### Calculated elastic constant C44, mean nearest-neighbour distance and Debye temperature, crystals that contain zinc

The table lists elastic constant C44, mean nearest-neighbour distance and Debye temperature for 11 crystals that contain zinc. I calculated all values with PBEsol in the unnamed code.

```
crystal	structure	C44 (GPa)	mean nearest-neighbour distance (Å)	elastic Debye temperature (K)
MnZnF6	Fm-3m	21	1.83	445
ZnIn2Ni	P-3m1	23	2.52	221
ZnAg2GeTe4	I-4	24	2.65	182
ZnAlSbSe	R3m	25	2.51	272
HfZnO3	R-3	27	2.03	324
ZnAlPSe	R3m	33	2.36	369
Zn2AlCuTe4	I-42m	33	2.58	234
Zn4BeSe5	I-4	44	2.33	300
MgTiZnSnO6	R3	44	1.95	506
Mg2ZnCdO4	P-4m2	52	2.00	387
Sc2ZnO4	spinel	91	2.04	609
```

The mean nearest-neighbour distance is largest for ZnAg2GeTe4, with 2.65 Å, and smallest for MnZnF6, with 1.83 Å. Crystals with a larger mean nearest-neighbour distance mostly have a lower Debye temperature. One exception: Sc2ZnO4 has a larger mean nearest-neighbour distance than MnZnF6, 2.04 Å against 1.83 Å, but its Debye temperature is higher, 609 K against 445 K. For HfZnO3 and Sc2ZnO4 the mean nearest-neighbour distance is almost equal (2.03 Å, 2.04 Å). Their Debye temperatures differ clearly, 324 K and 609 K.